Crystals of three elements: refractive index and elastic constant C33

For each of 9 crystals of three elements, the table gives refractive index and elastic constant C33. The values come from calculations with PBEsol, carried out in Quantum ESPRESSO.

```json
[
  {"crystal": "ZnCO3", "structure": "R-3c", "long-wavelength refractive index": 1.87, "C33 (GPa)": 156},
  {"crystal": "La2SO2", "structure": "P-3m1", "long-wavelength refractive index": 2.32, "C33 (GPa)": 168},
  {"crystal": "KAsF6", "structure": "R-3", "long-wavelength refractive index": 1.42, "C33 (GPa)": 11},
  {"crystal": "GeSnO4", "structure": "I-4m2", "long-wavelength refractive index": 2.05, "C33 (GPa)": 229},
  {"crystal": "AlBN2", "structure": "P-4m2", "long-wavelength refractive index": 2.21, "C33 (GPa)": 516},
  {"crystal": "ScGa5N6", "structure": "P-4m2", "long-wavelength refractive index": 2.49, "C33 (GPa)": 253},
  {"crystal": "MgCd2F6", "structure": "P-3m1", "long-wavelength refractive index": 1.63, "C33 (GPa)": 143},
  {"crystal": "Sr2ClF3", "structure": "R3m", "long-wavelength refractive index": 1.56, "C33 (GPa)": 63},
  {"crystal": "Sc2InN3", "structure": "P-3m1", "long-wavelength refractive index": 3.08, "C33 (GPa)": 384}
]
```

Of all entries, AlBN2 has the highest elastic constant C33, 516 GPa, and KAsF6 the lowest elastic constant C33, 11 GPa. The table shows a tendency for the refractive index to be higher in crystals whose elastic constant C33 is higher. An exception is AlBN2: its elastic constant C33 is higher than that of ScGa5N6 (516 GPa against 253 GPa), but its refractive index is lower (2.21 against 2.49). Mean elastic constant C33: 384 GPa for the 3 crystals that contain nitrogen, 128 GPa for the rest.